**Table: formation energy and volume per atom for crystals of space group P3m1**

Each row of the table is one of 12 crystals of space group P3m1. The formation energy and volume per atom are given for each. The calculations used AM05 and were run in SIESTA 5.4.2.

| crystal | formation energy (eV/atom) | volume per atom (Å³) |
|---|---|---|
| InAg9SnBi | 0.01 | 18.831 |
| LiMgGa2Ge2 | -0.15 | 18.228 |
| Hg2TeS | -0.17 | 30.957 |
| In3As2P | -0.23 | 27.889 |
| AlAsN2 | -0.31 | 13.798 |
| InAlN2 | -0.68 | 13.112 |
| ScBN2 | -0.97 | 9.990 |
| Ta3NbN2 | -1.04 | 13.219 |
| Ta3VN2 | -1.04 | 12.492 |
| ScGaN2 | -1.20 | 12.909 |
| ScAlN2 | -1.61 | 12.315 |
| HfTiVN3 | -1.76 | 9.782 |

Which crystal has the highest formation energy? It is InAg9SnBi, at 0.01 eV/atom. The lowest belongs to HfTiVN3, at -1.76 eV/atom. There is a trend here. As the volume per atom goes up, the formation energy tends to go up too. Expect some exceptions. Here is a case that breaks the rule. ScGaN2 has a volume per atom of 12.909 Å³, ScBN2 one of 9.990 Å³. So the volume per atom is larger for ScGaN2. Its formation energy is -1.20 eV/atom, though, and that is lower than -0.97 eV/atom for ScBN2. In this table, 8 crystals contain nitrogen. Their mean formation energy is -1.08 eV/atom. The remaining crystals average -0.14 eV/atom.